## Results for point defects in crystals that contain ruthenium: change in volume per atom, distance to the site's neighbours and substitution energy

Here you find 15 point defects in crystals that contain ruthenium, each with its change in volume per atom, distance to the site's neighbours and substitution energy. These numbers come from PBE calculations run in the unnamed code.

\begin{tabular}{lrrrrr}
\hline
crystal & crystal structure & defect & change in volume (\%) & mean distance to neighbours (Å) & substitution energy (eV) \\
\hline
ZrRu & CsCl type & Mn-doped, cell of 32 atoms & -1.092 & 2.840 & 1.4 \\
TaRuSb & half-Heusler & Mn-doped, cell of 24 atoms & -0.990 & 2.613 & 1.0 \\
Ta3Ru5B2 & P4/mbm & Ti-doped, cell of 40 atoms & -0.585 & 2.620 & -0.9 \\
Ru2SiGe & P2\_1 & Mn-doped, cell of 32 atoms & -0.505 & 2.730 & 0.5 \\
RuSi & P2\_13 & Ni-doped, cell of 64 atoms & -0.434 & 2.675 & 0.5 \\
Pd3Ru3Re2 & C2/m & Fe-doped, cell of 32 atoms & -0.377 & 2.724 & 0.0 \\
CoNiRuGe6 & P3m1 & As-doped, cell of 36 atoms & 0.118 & 2.783 & -0.1 \\
Al2NiRu & Heusler & Mn-doped, cell of 32 atoms & 0.197 & 2.514 & 0.8 \\
TiNbAl2Ru4 & R-3m & Sn-doped, cell of 32 atoms & 0.387 & 2.670 & 1.1 \\
LuRu2Si2 & I4/mmm & Ge-doped, cell of 25 atoms & 0.728 & 2.449 & 0.7 \\
MgRuSn4 & I4/mcm & Cd-doped, cell of 24 atoms & 0.784 & 3.033 & 0.7 \\
Ru & fcc & Au-doped, cell of 27 atoms & 0.967 & 2.762 & 0.6 \\
RuSb2 & Pnnm & Cu-doped, cell of 24 atoms & 0.978 & 2.701 & 1.1 \\
Al5Cu3Ru2 & P4/mmm & Sn-doped, cell of 40 atoms & 1.347 & 2.832 & 1.4 \\
Co4RuSi10 & Immm & Pd-doped, cell of 30 atoms & 2.207 & 2.488 & 0.5 \\
\hline
\end{tabular}

For these crystals, the substitution energy and the change in volume per atom appear to be unrelated. Pd-doped Co4RuSi10 has the largest change in volume per atom of all entries (2.207 %), while Mn-doped ZrRu has the smallest (−1.092 %).

The defects are neutral, and their energies are given for atoms exchanged with the pure elements.